# Gap between filled and empty levels, defect formation energy, maximum shift of a host atom and outward shift of the neighbours for a set of point defects in crystals that contain oxygen

Listed here are gap between filled and empty levels, defect formation energy, maximum shift of a host atom and outward shift of the neighbours for 12 point defects in crystals that contain oxygen. They were obtained from calculations with VASP 6.6.1 at the PBEsol level.

\begin{tabular}{lrrrrrr}
\hline
crystal & crystal structure & defect & gap between filled and empty levels (eV) & defect formation energy (eV) & max. shift of a host atom (Å) & mean outward shift of neighbours (Å) \\
\hline
GaAgO2 & R-3m & Ga vacancy, cell of 27 atoms & 0.00 & 7.68 & 0.196 & 0.196 \\
WO3 & P2\_1/c & O vacancy (site 3 of 6), cell of 31 atoms & 0.00 & 4.32 & 0.336 & 0.034 \\
ZrO2 & Pca2\_1 & Zr vacancy, cell of 23 atoms & 0.00 & 5.60 & 0.920 & 0.256 \\
LaYTa2O8 & P2 & La-on-Ta antisite (site 2 of 2), cell of 24 atoms & 0.00 & 4.74 & 0.533 & 0.284 \\
SrAl4O7 & C2/c & Al vacancy (site 2 of 2), cell of 23 atoms & 0.11 & 13.11 & 0.492 & 0.196 \\
HfWO5 & C2/m & O vacancy (next to 2 Hf and 1 W), cell of 27 atoms & 0.39 & 5.30 & 0.333 & 0.041 \\
TiO2 & P6\_3/mmc & O vacancy (site 1 of 2), cell of 35 atoms & 0.57 & 1.60 & 0.223 & -0.163 \\
SrSiO3 & cubic perovskite & O vacancy, cell of 39 atoms & 1.26 & 5.94 & 0.033 & 0.033 \\
InBiO3 & R32 & In-on-Bi antisite, cell of 30 atoms & 1.53 & -1.13 & 0.168 & -0.140 \\
MgZnO2 & P3m1 & O vacancy (next to 1 Mg and 3 Zn), −4.5\% biaxial strain in the (0001) plane, cell of 35 atoms & 2.30 & 3.93 & 0.265 & -0.177 \\
Mg2ZnO3 & Pmmm & Mg-on-Zn antisite, cell of 48 atoms & 2.53 & -2.87 & 0.027 & -0.025 \\
SiGeO4 & P-42\_1m & Ge-on-Si antisite, cell of 24 atoms & 2.90 & 3.21 & 0.083 & 0.066 \\
\hline
\end{tabular}

Crystals with a larger gap between filled and empty levels tend to have a smaller maximum shift of a host atom, though not in every case. A counterexample is the O vacancy in HfWO5 against the Ga vacancy in GaAgO2: its gap between filled and empty levels is larger (0.39 eV against 0.00 eV), but its maximum shift of a host atom of 0.333 Å is larger than the 0.196 Å of the Ga vacancy in GaAgO2. In this table the maximum shift of a host atom is largest for the Zr vacancy in ZrO2 and smallest for the Mg-on-Zn antisite in Mg2ZnO3, with values of 0.920 Å and 0.027 Å.